Using GPAW 26.7.0 at the PBE level, we calculated the mean nearest-neighbour distances of 13 crystals of space group P2_1 that contain germanium. The results are tabulated below. The calculations do not produce the mean atomic mass, which is determined by the formula of each crystal.

<table>
<tr><th>crystal</th><th>mean atomic mass (u)</th><th>mean nearest-neighbour distance (Å)</th></tr>
<tr><td>SiGeO4</td><td>27.45</td><td>1.6849</td></tr>
<tr><td>Fe2SiGe</td><td>53.10</td><td>2.3313</td></tr>
<tr><td>Co2SiGe</td><td>54.65</td><td>2.3452</td></tr>
<tr><td>FeNiSiGe</td><td>53.81</td><td>2.3504</td></tr>
<tr><td>CoIrGe2</td><td>99.10</td><td>2.3796</td></tr>
<tr><td>NiRuGe2</td><td>76.26</td><td>2.4445</td></tr>
<tr><td>FePtGe2</td><td>99.05</td><td>2.4564</td></tr>
<tr><td>Si3Ge3Sn2</td><td>67.45</td><td>2.4661</td></tr>
<tr><td>NiPdPt2Ge4</td><td>105.72</td><td>2.4681</td></tr>
<tr><td>Pd2SiGe</td><td>78.39</td><td>2.5051</td></tr>
<tr><td>Ir2SiGe</td><td>121.29</td><td>2.5158</td></tr>
<tr><td>ZrTiSiGe</td><td>59.95</td><td>2.5744</td></tr>
<tr><td>PdIrGe2</td><td>110.97</td><td>2.6044</td></tr>
</table>

The mean nearest-neighbour distance ranges from 1.6849 Å for SiGeO4 to 2.6044 Å for PdIrGe2. On the whole, the mean nearest-neighbour distance tends to rise with the mean atomic mass. For CoIrGe2 and ZrTiSiGe the pattern is reversed: CoIrGe2 has the higher mean atomic mass (99.10 u vs 59.95 u) but the smaller mean nearest-neighbour distance (2.3796 Å vs 2.5744 Å). These results say nothing about whether every crystal listed can actually be made. Some are known only as calculated structures.